Crystals of three elements: mean nearest-neighbour distance and formation energy

The following table gives calculated values for the mean nearest-neighbour distance and formation energy of 13 crystals of three elements. All values come from PBEsol+SOC calculations performed in the unnamed code.

```
crystal	structure	mean nearest-neighbour distance (Å)	formation energy (eV/atom)
Zr3CN2	P-3m1	2.2829	-1.6271
Hf3CN2	P-3m1	2.2519	-1.6222
Ti3CN2	P-3m1	2.1085	-1.6130
MgHfSe3	R-3	2.6381	-1.2330
MgTiSe3	R-3	2.5573	-1.0916
MgSnSe3	R-3	2.6560	-0.6520
MgSiSe3	R-3	2.4938	-0.6385
LiH2N	I-4	1.2907	-0.5602
KMgBi	P4/nmm	3.2078	-0.4816
AlAuTe2	I-42d	2.6581	-0.2143
CuSbS2	R-3m	2.5741	-0.1530
MgHgBi	half-Heusler	3.0055	-0.0612
CuSbTe2	R-3m	2.8399	-0.0061
```

As a rule, those crystals whose mean nearest-neighbour distance is larger also have a formation energy that is higher. An exception is MgHfSe3 compared with LiH2N. Its mean nearest-neighbour distance is larger: 2.6381 Å versus 1.2907 Å. Its formation energy is lower: −1.2330 eV/atom versus −0.5602 eV/atom. For MgTiSe3 the mean nearest-neighbour distance is 2.5573 Å and for CuSbS2 it is 2.5741 Å, nearly the same value, but the formation energy is −1.0916 eV/atom for the former and −0.1530 eV/atom for the latter.